## Crystals that contain silicon: formation energy and shear modulus

The table lists the calculated formation energy and shear modulus of 10 crystals that contain silicon, obtained with MACE-MPA-0 in MACE.

\begin{tabular}{lrr}
\hline
crystal & formation energy (eV/atom) & shear modulus (GPa) \\
\hline
Mo10Si3Ge3 (Fmm2) & -0.2849 & 96.5 \\
Mn12Si3Ge (Pm-3m) & -0.2628 & 80.0 \\
ZrNiSi2 (Pmn2\_1) & -0.6393 & 67.0 \\
SiSn3C4 (Amm2) & 0.5347 & 61.2 \\
Si5Ge3 (Pm) & 0.0130 & 44.8 \\
Ca2SiO4 (P2\_1/c) & -3.2218 & 42.2 \\
TaSiC2 (P-4m2) & 0.1021 & 40.2 \\
NiPd5Si3 (Amm2) & -0.6156 & 39.6 \\
MgAg2SiS4 (P1) & -0.6328 & 15.7 \\
FeSiAs (half-Heusler) & -0.0862 & 8.7 \\
\hline
\end{tabular}

The formation energy of these crystals shows no clear dependence on their shear modulus.